## A table of density, volume per atom, density of states near the Fermi level and Fermi velocity for crystals that contain gold

Here we look at 9 crystals that contain gold. For each one, the density, volume per atom, density of states near the Fermi level and Fermi velocity were calculated with SCAN, using VASP.

```
crystal     structure  density (g/cm³)  volume per atom (Å³)  DOS within 0.2 eV of the Fermi level (states/eV per atom)  mean Fermi velocity (×10⁵ m/s)
AuIr        CsCl type             21.1                15.299                                                        1.4                           3.995
TiAu           P4/nmm             12.3                16.502                                                        0.5                           4.155
MgAu3      Cu3Au type             15.3                16.720                                                        0.3                          10.505
Li2TlAu         F-43m             10.0                17.164                                                        0.3                          10.866
NiAuPdSn         P3m1             11.3                17.703                                                        0.5                           4.988
MgAu           P4/nmm             10.3                17.918                                                        0.3                           9.667
AuS       zinc blende              8.9                21.443                                                        0.7                           5.901
InAuP2          P-4m2              7.0                22.082                                                        0.2                           6.689
InAuSb2         P-4m2              7.4                31.171                                                        0.5                           7.217
```

There is a tendency here: the larger the volume per atom, the lower the density. It does not hold for every pair. Compare MgAu3 with TiAu. Although MgAu3 has the larger volume per atom of the two (16.720 Å³ and 16.502 Å³), its density of 15.3 g/cm³ is higher than the 12.3 g/cm³ of TiAu. Although the atoms in MgAu3 take up more room than those in TiAu, MgAu3 is denser. This is because its mean atomic mass is 154 u, compared with 122 u for TiAu, and density is simply mean atomic mass over volume per atom. Of the crystals in the table, InAuSb2 has the largest volume per atom, at 31.171 Å³, and AuIr has the smallest, at 15.299 Å³.